**Distance to the site's neighbours and change in volume per atom, calculated for cadmium-doped crystals that contain oxygen**

The table gives distance to the site's neighbours and change in volume per atom for 9 cadmium-doped crystals that contain oxygen, calculated with PET-OMat-S in UPET 0.3.1.

| crystal | crystal structure | defect | mean distance to neighbours (Å) | change in volume (%) |
|---|---|---|---|---|
| Sr3AlO4F | I4/mcm | Cd-doped, cell of 36 atoms | 2.156 | 4.598 |
| ZnGa2O4 | spinel | Cd-doped, cell of 28 atoms | 2.229 | 3.223 |
| ScAl3O6 | R3 | Cd-doped, cell of 40 atoms | 2.296 | 1.372 |
| TiZnO3 | R-3 | Cd-doped, cell of 40 atoms | 2.289 | 1.907 |
| Li2TaNbO6 | R3 | Cd-doped, cell of 40 atoms | 2.340 | 2.729 |
| GaFeO3 | R32 | Cd-doped, cell of 40 atoms | 2.269 | 2.184 |
| AlGaO3 | R-3 | Cd-doped, cell of 40 atoms | 2.263 | 2.998 |
| ScInO3 | P6_3/mmc | Cd-doped, cell of 30 atoms | 2.368 | 0.903 |
| LuY2ScO6 | R3 | Cd-doped, cell of 40 atoms | 2.413 | 0.070 |

Change in volume per atom ranges from 0.070 % for Cd-doped LuY2ScO6 to 4.598 % for Cd-doped Sr3AlO4F. Change in volume per atom and distance to the site's neighbours tend to move in opposite directions in this table. The tendency fails for Cd-doped Li2TaNbO6 and Cd-doped TiZnO3: change in volume per atom 2.729 % against 1.907 %, distance to the site's neighbours 2.340 Å against 2.289 Å. The crystal with the larger change in volume per atom, Cd-doped Li2TaNbO6, has the larger distance to the site's neighbours. Mean change in volume per atom: 0.782 % for the 3 crystals that contain scandium, 2.940 % for the others.